Using r2SCAN+D3(BJ)-ATM as implemented in the unnamed code, we computed the electron affinity, ionisation energy and band gap of 8 films with (110) faces. The table below summarizes these values.

\begin{tabular}{lrrrrr}
\hline
crystal & crystal structure & film & electron affinity (eV) & ionisation energy (eV) & band gap (eV) \\
\hline
KF(110) & rock salt & 15.0 Å & 0.41 & 5.9 & 5.5 \\
ThCl4(110) & I4\_1/amd & 17.9 Å & 4.43 & 8.5 & 4.1 \\
Ca2Ge3O8(110) & C2/m & 10.3 Å & 3.09 & 6.8 & 3.8 \\
C(110) & diamond & 3.8 Å, H-capped & 0.70 & 3.9 & 3.2 \\
HC2N3(110) & Cmc2\_1 & 3.9 Å & 3.75 & 6.6 & 2.9 \\
BSbO4(110) & I4\_1/amd & 4.4 Å & 6.31 & 8.4 & 2.1 \\
Cs2PtBr6(110) & Fm-3m & 15.0 Å & 5.11 & 6.6 & 1.5 \\
InAgSe2(110) & I-42d & 8.6 Å & 4.44 & 5.9 & 1.5 \\
\hline
\end{tabular}

There is a broad tendency for the electron affinity to be smaller in crystals whose band gap is larger. The trend does not hold for ThCl4(110) and C(110). Although the band gap of ThCl4(110), 4.1 eV, is larger than that of C(110), 3.2 eV, its electron affinity is larger, at 4.43 eV against 0.70 eV.